This table holds the mean nearest-neighbour distance and formation energy for 10 crystals of three elements. None of it is measured: the numbers were computed with PBE, using VASP. The mean atomic mass is not a calculated result. It follows directly from the formula.

| crystal | structure | mean atomic mass (u) | mean nearest-neighbour distance (Å) | formation energy (eV/atom) |
|---|---|---|---|---|
| InAu2Sb3 | Imm2 | 146 | 2.739 | -0.018 |
| K4Sb2O5 | Amm2 | 44 | 2.252 | -1.448 |
| Au2Ge2Se5 | P-3m1 | 104 | 2.739 | -0.049 |
| In5Sb4P | R3m | 109 | 2.781 | -0.110 |
| Nb2Se8I | I422 | 86 | 2.537 | -0.588 |
| BaMg2Al2 | Cm | 48 | 2.941 | -0.095 |
| BaAu4P2 | R-3m | 141 | 2.674 | -0.278 |
| NaZrS2 | R3m | 45 | 2.676 | -1.491 |
| Sc3Ta3Cd2 | P-4m2 | 113 | 2.990 | 0.132 |
| VMnB8 | P2/m | 19 | 1.805 | -0.315 |

The mean nearest-neighbour distance and the formation energy mostly rise together here, with a few crystals out of step. Take NaZrS2 (mean nearest-neighbour distance 2.676 Å, formation energy -1.491 eV/atom) and VMnB8 (mean nearest-neighbour distance 1.805 Å, formation energy -0.315 eV/atom). The first has the larger mean nearest-neighbour distance, but its formation energy is lower, which goes against the trend. Another case is BaMg2Al2 against InAu2Sb3. With 2.941 Å, BaMg2Al2 has a larger mean nearest-neighbour distance than InAu2Sb3 with 2.739 Å, and still the formation energy of BaMg2Al2, -0.095 eV/atom, is lower than that of InAu2Sb3, -0.018 eV/atom. The formation energy ranges from -1.491 eV/atom for NaZrS2 up to 0.132 eV/atom for Sc3Ta3Cd2. Although BaAu4P2 and NaZrS2 are close in mean nearest-neighbour distance (2.674 Å and 2.676 Å), they are well apart in formation energy (-0.278 eV/atom and -1.491 eV/atom).